Calculations with PBE+D3 in GPAW 26.7.0 gave the band gaps shown here for 8 crystals of three elements. Lattice parameters and atomic positions come from an earlier relaxation with PBEsol. The mean atomic mass is not a calculated result. It follows from the chemical formula. Calculated with PBE+D3, band gaps usually come out below the measured values.

```json
[
  {"crystal": "Ga4AsP3 (Cm)", "band gap (eV)": 1.45, "mean atomic mass (u)": 56},
  {"crystal": "Cd2AsCl (P3m1)", "band gap (eV)": 0.00, "mean atomic mass (u)": 84},
  {"crystal": "Zn3CdO4 (Cm)", "band gap (eV)": 0.35, "mean atomic mass (u)": 47},
  {"crystal": "Li2Zn3Te4 (P-43m)", "band gap (eV)": 1.51, "mean atomic mass (u)": 80},
  {"crystal": "Ga3In2Sb5 (Imm2)", "band gap (eV)": 0.00, "mean atomic mass (u)": 105},
  {"crystal": "MgIn2Sb (Cm)", "band gap (eV)": 0.00, "mean atomic mass (u)": 94},
  {"crystal": "Sn3PbO8 (Cmmm)", "band gap (eV)": 0.00, "mean atomic mass (u)": 58},
  {"crystal": "ZnGa2O4 (spinel)", "band gap (eV)": 2.59, "mean atomic mass (u)": 38}
]
```

Mean band gap: 1.48 eV for the 3 crystals that contain zinc, 0.29 eV for the rest. A higher mean atomic mass mostly goes with a smaller band gap in this set. An exception is Li2Zn3Te4: its mean atomic mass is higher than that of Zn3CdO4 (80 u against 47 u), but its band gap is larger (1.51 eV against 0.35 eV).